Calculated with PBEsol in VASP 6.6.1, the minimum optical phonon frequency and band gap of 10 crystals that contain tellurium are collected in the table below.

| crystal | structure | min. optical phonon at Γ (cm⁻¹) | band gap (eV) |
|---|---|---|---|
| MgZn3Te4 | P3m1 | 32.0 | 1.272 |
| Cd3SnTe4 | Pm-3m | 31.1 | 0.000 |
| NaAlTe2 | I-42d | 33.1 | 2.135 |
| Na3SbTe4 | Pm-3m | −49.0 | 0.000 |
| TeO2 | rutile | −259.8 | 0.000 |
| LiScTe4 | P2_1/c | 28.6 | 0.000 |
| CdHg2Te2S | Imm2 | 15.5 | 0.000 |
| Cd4TeSeS2 | P3m1 | 21.2 | 0.000 |
| MgHgTe2 | R3m | 26.0 | 0.244 |
| Be2Cd2TeSe3 | P3m1 | 25.7 | 1.108 |

Of all entries, NaAlTe2 has the highest minimum optical phonon frequency, at 33.1 cm⁻¹, and TeO2 the lowest, at −259.8 cm⁻¹. Crystals with a larger band gap mostly have a higher minimum optical phonon frequency as well. Against the tendency, Be2Cd2TeSe3 has a larger band gap than Cd3SnTe4 (1.108 eV against 0.000 eV) and still a minimum optical phonon frequency that is lower, 25.7 cm⁻¹ against 31.1 cm⁻¹. Typically, PBEsol underestimates band gaps relative to measurement. For the phonon frequencies tabulated here, a negative sign marks an imaginary mode, and an imaginary mode shows that the structure is not stable in its present form.